### Comparison of crystals that contain silicon by volume per atom and band gap

The table lists volume per atom and band gap for 12 crystals that contain silicon, calculated with AM05 in Quantum ESPRESSO. The formula alone fixes the mean atomic mass, so no calculation enters that column.

| crystal | mean atomic mass (u) | volume per atom (Å³) | band gap (eV) |
|---|---|---|---|
| SiS2 (Fd-3m) | 30.74 | 38.644 | 0.0 |
| SiSn (zinc blende) | 73.40 | 27.079 | 0.5 |
| Ca6SiSnO2 (P4/mmm) | 41.93 | 21.169 | 0.0 |
| Ca3SiO (Pm-3m) | 32.86 | 20.386 | 0.0 |
| Hf5Si3 (P6_3/mcm) | 122.09 | 18.017 | 0.0 |
| SiO2 (Fd-3m) | 20.03 | 17.175 | 5.6 |
| Ti5Si3 (P6_3/mcm) | 40.45 | 15.012 | 0.0 |
| TiPdSi2 (Pmmm) | 52.61 | 13.766 | 0.0 |
| SiO2 (P3_121) | 20.03 | 13.267 | 5.8 |
| ZrSiC2 (P6_3mc) | 35.83 | 13.135 | 0.8 |
| IrRuSi2 (P4/mmm) | 87.36 | 12.692 | 0.0 |
| Co4Si3Ge (R3) | 49.08 | 10.763 | 0.0 |

The band gap and the volume per atom show no clear relation here. Of all entries, SiS2 has the largest volume per atom, 38.644 Å³, and Co4Si3Ge the smallest, 10.763 Å³. Calculations with AM05 usually give band gaps smaller than experiment.